We calculated the ionisation energy, electron affinity and band gap of 9 films that contain sulfur with PBE, using GPAW. The results are listed below. All structures had been relaxed beforehand with PBEsol.

```
crystal	crystal structure	film	ionisation energy (eV)	electron affinity (eV)	band gap (eV)
CaSO4(110)	F-43m	9.0 Å	6.62	2.58	4.041
PbS(110)	rock salt	4.2 Å	4.64	2.89	1.747
MgHg2SeS2(11-20)	P3m1	4.2 Å	5.94	3.47	2.472
NaSnS2(11-20)	R-3m	7.7 Å	4.87	3.69	1.175
Al2GaInS6(010)	Cm	3.7 Å	5.34	3.82	1.522
Si5S2O8(001)	–	9 Å, S at the surface	7.06	4.13	2.932
SrSnS2(110)	–	8 Å, Sn at the surface	5.18	4.18	1.000
In2CS(11-20)	R3m	5.7 Å	4.73	4.29	0.447
CdS(110)	zinc blende	18.6 Å	5.97	4.57	1.393
```

Compared pair by pair, the crystal whose band gap is larger usually has the smaller electron affinity. Si5S2O8(001) and PbS(110) go against this tendency. Si5S2O8(001) has the larger band gap (2.932 eV against 1.747 eV), yet its electron affinity is larger: 4.13 eV against 2.89 eV.

The same happens with CdS(110) and SrSnS2(110): CdS(110) has the larger band gap, 1.393 eV versus 1.000 eV, while its electron affinity, 4.57 eV, is larger than that of SrSnS2(110), 4.18 eV. CaSO4(110) has the largest band gap in the table, 4.041 eV, and In2CS(11-20) has the smallest band gap, 0.447 eV.